### Effective hole mass and minimum direct gap in a set of crystals of four elements

Using GPAW 26.7.0 with r2SCAN+D3(BJ), the effective hole mass and minimum direct gap of 10 crystals of four elements were calculated, and they are listed in the following table. The mean atomic mass is taken from the formula, so it is not an output of the calculations.

| crystal | structure | mean atomic mass (u) | hole mass (mₑ) | minimum direct gap (eV) |
|---|---|---|---|---|
| ZnCdH4O4 | P2/m | 25 | 1.2 | 2.637 |
| ZrSnSe3S | P3m1 | 80 | 1.0 | 1.296 |
| MgCd2SnO4 | Amm2 | 54 | 0.7 | 0.860 |
| Cs2CdCl2F2 | P4/mmm | 70 | 1.2 | 4.535 |
| WMoTeSe3 | C2/m | 107 | 1.1 | 1.230 |
| In4TeSe2S | P3m1 | 97 | 0.3 | 0.648 |
| WMo3Se4S4 | P3m1 | 76 | 1.0 | 0.982 |
| AlGaSbP | Pmm2 | 62 | 0.2 | 0.776 |
| WMo3Se2S6 | Pmm2 | 68 | 0.8 | 1.388 |
| BaCuSF | P4/nmm | 63 | 1.1 | 1.877 |

As a tendency, the minimum direct gap increases with the effective hole mass, so crystals with a larger effective hole mass mostly show a larger minimum direct gap. Compared with WMo3Se2S6, WMoTeSe3 has a larger effective hole mass (1.1 mₑ against 0.8 mₑ) but a smaller minimum direct gap (1.230 eV against 1.388 eV), which runs against the trend.